Calculated mean nearest-neighbour distance, elastic constant C11 and elastic constant C12 of crystals with the fluorite structure

The following table summarises the mean nearest-neighbour distance, elastic constant C11 and elastic constant C12 of 16 crystals with the fluorite structure, each calculated with PET-OMat-S as implemented in UPET 0.3.1.

```
crystal  mean nearest-neighbour distance (Å)  C11 (GPa)  C12 (GPa)
ZrSe2                                   2.86      170.1         32
ZrS2                                    2.71      233.2         40
SnO2                                    2.23      433.6         46
CuSn2                                   2.81      104.4         46
MnAl2                                   2.56      126.0         68
TiAl2                                   2.69       86.9         68
TiO2                                    2.09      574.5         78
NiAs2                                   2.55      180.8         89
HfO2                                    2.20      559.4         91
CeO2                                    2.37      334.8         93
ZrO2                                    2.22      519.0         94
CoGe2                                   2.45      190.0        100
FeCu2                                   2.41       98.7        105
VH2                                     1.82      261.8        127
CrH2                                    1.79      200.2        138
NiMo2                                   2.49      213.5        208
```

Looking down the table, one sees that the mean nearest-neighbour distance mostly runs opposite to the elastic constant C11: crystals with a higher elastic constant C11 usually have a smaller mean nearest-neighbour distance. The trend does not hold for ZrS2 and FeCu2. Although ZrS2 has the higher elastic constant C11 of the two (233.2 GPa against 98.7 GPa), its mean nearest-neighbour distance is larger than that of FeCu2 (2.71 Å against 2.41 Å). The mean nearest-neighbour distance goes up at some steps and down at others in the series TiO2 2.09 Å, ZrO2 2.22 Å, HfO2 2.20 Å, in which one element moves down its group while the rest stays the same. Of all entries, ZrSe2 shows the largest mean nearest-neighbour distance, at 2.86 Å, while CrH2 shows the smallest mean nearest-neighbour distance, at 1.79 Å.